# Results for crystals that contain carbon: density, maximum zone-centre phonon frequency without LO shift and bulk modulus

This table gives computed density, maximum zone-centre phonon frequency without LO shift and bulk modulus for 9 crystals that contain carbon. The calculations used PBEsol as implemented in GPAW 26.7.0.

| crystal | structure | density (g/cm³) | max. phonon at Γ, no LO shift (cm⁻¹) | bulk modulus (GPa) |
|---|---|---|---|---|
| TaC | rock salt | 14.611 | 565 | 346.36 |
| TaC | WC type | 14.134 | 526 | 310.28 |
| Ti3TaC4 | Pm-3m | 7.567 | 658 | 291.62 |
| Si3GeC4 | P3m1 | 3.938 | 888 | 214.42 |
| TiC | zinc blende | 3.861 | 564 | 174.70 |
| Si2GeSnC2 | Imm2 | 5.096 | 845 | 120.72 |
| SiGe3C2 | P6_3/mmc | 5.885 | 394 | 109.26 |
| BaCdC2O6 | R-3m | 4.546 | 1411 | 73.90 |
| Ca3TeC | Pm-3m | 3.538 | 361 | 49.17 |

At 14.611 g/cm³, TaC (rock salt) shows the highest density of the set. Ca3TeC shows the lowest, with 3.538 g/cm³. In most cases, the crystals with a higher density also have a higher bulk modulus. SiGe3C2 and Si3GeC4 form an exception. SiGe3C2 leads in density, with 5.885 g/cm³ against 3.938 g/cm³. Its bulk modulus is lower nonetheless, with 109.26 GPa against 214.42 GPa.